The table below lists the elastic constant C44, elastic constant C12 and elastic constant C13 of 9 crystals of space group P3m1, all calculated with SevenNet-0 in SevenNet.

| crystal | C44 (GPa) | C12 (GPa) | C13 (GPa) |
|---|---|---|---|
| Mg4TeSe3 | 14 | 32.4 | 27.4 |
| Mg6TeSe5 | 15 | 34.1 | 28.1 |
| CdSn2Te2Se | 20 | 34.1 | 36.1 |
| Hg4TeSe3 | 7 | 36.3 | 31.5 |
| In2AsP | 21 | 38.1 | 32.6 |
| MgZn2Cd3Se2S4 | 13 | 43.1 | 36.1 |
| Ni3Si5Bi | 1 | 100.1 | 76.1 |
| La2LuScO6 | 42 | 160.9 | 63.5 |
| WMoN2 | 4 | 222.7 | 225.6 |

Reading down the elastic constant C12 column, WMoN2 has the highest value at 222.7 GPa, and Mg4TeSe3 has the lowest at 32.4 GPa. Now compare elastic constant C12 with elastic constant C13. On the whole, the crystals with a higher elastic constant C12 are also the ones whose elastic constant C13 is higher. Compare Hg4TeSe3 and CdSn2Te2Se. Hg4TeSe3 has the higher elastic constant C12, 36.3 GPa against 34.1 GPa. But its elastic constant C13, 31.5 GPa, is lower than the 36.1 GPa of CdSn2Te2Se.

Keep in mind that some of these crystals exist only on paper, and calculations of this kind cannot tell us whether all of them can be made.